For 19 sheets that contain niobium, we report the energy above the bulk and layer spacing as obtained from calculations with PBE+D3(BJ), run in VASP 6.6.1.

```
crystal         form  energy above the bulk (J/m²)  layer spacing (Å)
NbWI2N2     2 layers                          0.75             5.9952
Nb5S8       2 layers                          0.65            12.2002
TaNbTe2Se2  2 layers                          0.65             6.6306
NbBiC2      4 layers                          0.64             7.1309
NbW2SeS5    2 layers                          0.63             5.9908
NbWMoS6     2 layers                          0.63             5.9015
NbW3S8      2 layers                          0.63             5.9377
NbWN2Cl2    2 layers                          0.63             5.5875
Nb2WMoS8    2 layers                          0.62             5.9005
Nb3MoS8     2 layers                          0.60             5.9056
NbReMo2S8   2 layers                          0.56             6.0302
YNbSe4      2 layers                          0.52             5.9403
LuNbS6      2 layers                          0.50             9.0185
NbO2        4 layers                          0.50             4.7798
TaNbO4      2 layers                          0.46             4.9311
NbBiSe2S2   2 layers                          0.43             5.7587
Nb3Br8      3 layers                          0.37             6.4573
Nb3Cl8      3 layers                          0.30             6.1311
NbI2O       2 layers                          0.30             7.3308
```

No clear trend connects the layer spacing with the energy above the bulk here. The layer spacing hardly separates NbWI2N2 (5.9952 Å) from YNbSe4 (5.9403 Å), while the energy above the bulk does: 0.75 J/m² against 0.52 J/m². Splitting the table into the 6 crystals that contain tungsten and all others gives mean energies above the bulk of 0.65 J/m² and 0.50 J/m², respectively.